## Mean nearest-neighbour distance and density of states near the Fermi level for a set of crystals that contain tantalum

For 12 crystals that contain tantalum, the mean nearest-neighbour distance and density of states near the Fermi level were calculated with PBE, using VASP 6.6.1, and are given below. The mean atomic mass in the table was not a result of the calculations but followed from the formula.

| crystal | structure | mean nearest-neighbour distance (Å) | mean atomic mass (u) | DOS within 0.2 eV of the Fermi level (states/eV per atom) |
|---|---|---|---|---|
| HfTi3TaN5 | R3m | 2.162 | 57 | 0.40 |
| Ti2Ta2CN3 | Pmm2 | 2.150 | 64 | 0.40 |
| TaMo3C4 | Pm-3m | 2.199 | 65 | 0.56 |
| BaSrTa2O6 | P4/mmm | 2.209 | 68 | 0.25 |
| TaVMoP3 | P3m1 | 2.442 | 70 | 0.42 |
| RbTaCuN2 | P-4m2 | 2.275 | 72 | 0.61 |
| TaNbC2 | Cm | 2.225 | 74 | 0.83 |
| TiTaWC3 | Imm2 | 2.182 | 75 | 0.36 |
| TaNbCo6 | P-6m2 | 2.482 | 78 | 1.00 |
| Hf2TiTaN4 | Cmmm | 2.215 | 80 | 0.41 |
| TaNbC | P3m1 | 2.196 | 95 | 0.29 |
| Zr3Ta3Ga4 | Amm2 | 2.645 | 110 | 0.73 |

The density of states near the Fermi level ranged from 0.25 states/eV per atom for BaSrTa2O6 to 1.00 states/eV per atom for TaNbCo6. Where the mean nearest-neighbour distance was larger, the density of states near the Fermi level was usually higher too. One counterexample was BaSrTa2O6, whose mean nearest-neighbour distance of 2.209 Å was larger than that of HfTi3TaN5, at 2.162 Å. Its density of states near the Fermi level, 0.25 states/eV per atom, was nevertheless lower than the 0.40 states/eV per atom found for HfTi3TaN5. The values for TaNbC and Ti2Ta2CN3 did not follow the tendency either. The mean nearest-neighbour distance was 2.196 Å for TaNbC and 2.150 Å for Ti2Ta2CN3, so it was larger for TaNbC, and yet the density of states near the Fermi level of TaNbC, at 0.29 states/eV per atom, was lower than the 0.40 states/eV per atom of Ti2Ta2CN3.

Not all of the crystals here are known to be makeable. Calculations of this kind did not decide this, and some exist only on paper.